## Calculated surface energy and mean nearest-neighbour distance of films with (110) faces

Here we compare 11 films with (110) faces in terms of their surface energy and mean nearest-neighbour distance. The values were computed with SevenNet-0, using SevenNet.

\begin{tabular}{lrrrr}
\hline
crystal & crystal structure & film & surface energy (J/m²) & mean nearest-neighbour distance (Å) \\
\hline
MnCo2Si(110) & Heusler & 7.9 Å & 1.8 & 2.3742 \\
AlCo(110) & CsCl type & 8.1 Å & 2.0 & 2.4184 \\
MnFe(110) & P4/mmm & 3.4 Å & 2.0 & 2.4538 \\
HfO2(110) & rutile & 13.5 Å & 1.0 & 2.0197 \\
NbAs(110) & I4\_1md & 8.5 Å & 1.3 & 2.5778 \\
Cd2As2O7(110) & C2/m & 10.9 Å & 0.4 & 1.8153 \\
NiPt3S4(110) & Pmmm & 6.0 Å & 0.4 & 2.2268 \\
AlSb(110) & zinc blende & 11.0 Å & 0.5 & 2.6682 \\
FeHgPt2(110) & P4/mmm & 4.1 Å & 0.8 & 2.6021 \\
Ga2FePt(110) & P4/mmm & 4.2 Å & 1.0 & 2.5506 \\
MnPd(110) & CsCl type & 4.3 Å & 1.2 & 2.6262 \\
\hline
\end{tabular}

A useful split is between the 3 crystals that contain manganese and the others. The mean surface energy is 1.7 J/m² for the former and 0.9 J/m² for the latter. The surface energy does not follow the mean nearest-neighbour distance in any recognisable way across this set.